Calculated work function and density of states near the Fermi level of films with (0001) faces

Listed below are 13 films with (0001) faces with their work function and density of states near the Fermi level. All values were computed with PBEsol using VASP. All calculations use structures previously relaxed with PBE.

<table>
<tr><th>crystal</th><th>crystal structure</th><th>film</th><th>work function (eV)</th><th>DOS within 0.2 eV of the Fermi level (states/eV per atom)</th></tr>
<tr><td>Li2AuP(0001)</td><td>P6_3/mmc</td><td>7.8 Å</td><td>1.909</td><td>0.089</td></tr>
<tr><td>Lu(0001)</td><td>hcp</td><td>16.4 Å</td><td>3.439</td><td>2.179</td></tr>
<tr><td>NbC(0001)</td><td>–</td><td>9 Å, Nb at the surface</td><td>3.652</td><td>0.406</td></tr>
<tr><td>TaNbC2(0001)</td><td>–</td><td>9 Å, Ta at the surface</td><td>3.745</td><td>0.377</td></tr>
<tr><td>Fe3Ni2(0001)</td><td>R-3m</td><td>12.3 Å</td><td>3.882</td><td>1.357</td></tr>
<tr><td>In(0001)</td><td>–</td><td>14 Å, In at the surface</td><td>3.961</td><td>0.498</td></tr>
<tr><td>Sc2Hf3Cd3(0001)</td><td>–</td><td>10 Å, Cd at the surface</td><td>4.027</td><td>0.974</td></tr>
<tr><td>Sc2Zr3Hf3(0001)</td><td>–</td><td>10 Å, Zr at the surface</td><td>4.173</td><td>1.273</td></tr>
<tr><td>In3Ni2(0001)</td><td>P-3m1</td><td>21.5 Å</td><td>4.233</td><td>0.376</td></tr>
<tr><td>WPb2(0001)</td><td>P6_222</td><td>10.1 Å</td><td>4.257</td><td>0.952</td></tr>
<tr><td>Fe3CoNi(0001)</td><td>–</td><td>8 Å, Ni at the surface</td><td>4.444</td><td>0.887</td></tr>
<tr><td>Cu3Sn(0001)</td><td>P6_3/mmc</td><td>4.3 Å</td><td>4.455</td><td>0.494</td></tr>
<tr><td>NbAlC2(0001)</td><td>–</td><td>9 Å, Al at the surface</td><td>5.000</td><td>0.267</td></tr>
</table>

Extremes of density of states near the Fermi level: maximum 2.179 states/eV per atom (Lu(0001)), minimum 0.089 states/eV per atom (Li2AuP(0001)). Sorting by density of states near the Fermi level does not bring the values of work function into any recognizable order. Mean density of states near the Fermi level: 0.350 states/eV per atom for the 3 crystals that contain niobium, 0.908 states/eV per atom for the rest.